## Calculated Debye temperature, elastic constant C11, density and elastic constant C33 for crystals that contain cadmium

For this exercise we calculated the Debye temperature, elastic constant C11, density and elastic constant C33 of 8 crystals that contain cadmium with MACE-MPA-0, using MACE, and collected the results in the table.

| crystal | structure | elastic Debye temperature (K) | C11 (GPa) | density (g/cm³) | C33 (GPa) |
|---|---|---|---|---|---|
| Mg2ZnCdTe4 | R3m | 178.0 | 57.86 | 4.52 | 66 |
| BeCd5Se3S3 | P3m1 | 199.4 | 70.59 | 4.82 | 94 |
| CdS | wurtzite | 202.8 | 70.68 | 4.56 | 88 |
| CdSnSeS | P4/mmm | 213.7 | 70.57 | 5.83 | 96 |
| Mn2GaCdNi4 | R-3m | 310.9 | 247.01 | 8.35 | 212 |
| ZnBeCdS3 | P3m1 | 315.8 | 94.55 | 3.90 | 145 |
| AlCdCoRu | P4mm | 346.5 | 159.03 | 8.54 | 178 |
| ZnCdCu2O4 | P4/mmm | 350.7 | 187.92 | 7.06 | 187 |

Compare the elastic constant C33 with the density: where one is higher, the other is usually higher too. The tendency does not hold for ZnBeCdS3 and BeCd5Se3S3. The elastic constant C33 of ZnBeCdS3 is higher, 145 GPa against 94 GPa, but its density, 3.90 g/cm³, is lower than that of BeCd5Se3S3, 4.82 g/cm³. The density ranges from 3.90 g/cm³ for ZnBeCdS3 to 8.54 g/cm³ for AlCdCoRu.